Using PBE as implemented in VASP, the electron affinity, ionisation energy and band gap were computed for 6 films with (110) faces. The table summarizes these values. Structural relaxation was done separately, with PBEsol, before the properties were calculated.

| crystal | crystal structure | film | electron affinity (eV) | ionisation energy (eV) | band gap (eV) |
|---|---|---|---|---|---|
| CaHF(110) | half-Heusler | 7.6 Å | 1.0 | 4.92 | 3.9 |
| C(110) | diamond | 5.0 Å, H-capped | 1.2 | 3.49 | 2.3 |
| BeO(110) | P4_2/mnm | 4.9 Å | 2.1 | 7.23 | 5.1 |
| ZnS(110) | zinc blende | 9.5 Å | 3.5 | 6.00 | 2.5 |
| InSb(110) | zinc blende | 9.2 Å | 3.8 | 4.54 | 0.7 |
| Sn(110) | diamond | 9.2 Å, H-capped | 3.9 | 4.51 | 0.6 |

The band gap ranges from 0.6 eV for Sn(110) to 5.1 eV for BeO(110). The band gap and the ionisation energy tend to rise together: most crystals with a larger band gap also have a higher ionisation energy. Not every pair follows this rule. With 3.9 eV against 2.5 eV, CaHF(110) has a larger band gap than ZnS(110), but its ionisation energy is lower: 4.92 eV compared with 6.00 eV.